Listed below are 17 crystals of space group Pm together with their formation energy, shear modulus and bulk modulus, as obtained from calculations with MACE-MPA-0 in MACE.

| crystal | formation energy (eV/atom) | shear modulus (GPa) | bulk modulus (GPa) |
|---|---|---|---|
| InB3Sb2P2 | 0.15 | 25.0 | 59.4 |
| Si5Sn | 0.09 | 37.0 | 78.9 |
| MnFe5Co2NiPt | 0.00 | 55.4 | 167.2 |
| Fe3Ni5 | -0.01 | 76.4 | 179.7 |
| MgGaInSnN4 | -0.29 | 61.6 | 125.0 |
| Ta4NbMo3C4 | -0.44 | 109.7 | 270.3 |
| HfTa3Si3Ge | -0.45 | 87.2 | 178.1 |
| Co3PtSi3Ge | -0.50 | 84.0 | 178.4 |
| Pd3PtSi4 | -0.59 | 62.2 | 153.8 |
| Nb3Ir4WSi4 | -0.75 | 113.9 | 271.1 |
| ZrHfSiGe | -0.80 | 92.4 | 140.7 |
| Mg5Cd2Hg3TeSeS8 | -0.81 | 15.6 | 46.3 |
| Ti3NbB4 | -0.84 | 166.7 | 227.7 |
| Ti4CoNi2IrSi4 | -0.88 | 82.5 | 171.3 |
| Mg8Te3Se2S3 | -1.15 | 16.8 | 45.6 |
| GdYH2O4 | -2.78 | 55.0 | 111.8 |
| La2LuScO6 | -3.64 | 40.1 | 85.2 |

The crystals InB3Sb2P2 and La2LuScO6 mark the two ends of the range in formation energy, with 0.15 eV/atom and -3.64 eV/atom, respectively. Knowledge of the bulk modulus of a crystal in this table gives little indication of its formation energy.